# Films that contain oxygen compared by mean nearest-neighbour distance and surface energy

Below are calculated values of mean nearest-neighbour distance and surface energy for 11 films that contain oxygen. The calculations used rigid-ion Morse in LAMMPS.

\begin{tabular}{lrrrr}
\hline
crystal & crystal structure & film & mean nearest-neighbour distance (Å) & surface energy (J/m²) \\
\hline
ZrO2(010) & P2\_1/c & 10.4 Å & 2.0686 & 3.875 \\
Al2O3(100) & Pbcn & 3.5 Å & 1.7797 & 2.679 \\
MgO(110) & rock salt & 14.9 Å & 2.0852 & 2.017 \\
MgZnO2(11-20) & R-3m & 6.0 Å & 2.0070 & 1.955 \\
SnSiO4(010) & Cmmm & 13.0 Å & 1.8219 & 1.937 \\
GeSnO4(010) & P2\_12\_12 & 10.2 Å & 1.8732 & 1.831 \\
SiGeO4(100) & C2/m & 13.1 Å & 1.7564 & 1.458 \\
Zn2SiO4(110) & I-42d & 7.5 Å & 1.6909 & 1.413 \\
TiO2(001) & I4\_1/amd & 4.8 Å & 1.9198 & 1.304 \\
Mg5ZnO6(100) & C2/m & 12.8 Å & 2.1079 & 1.104 \\
Li2O(111) & antifluorite & 10.7 Å & 1.9954 & 0.650 \\
\hline
\end{tabular}

No clear link between surface energy and mean nearest-neighbour distance appears here.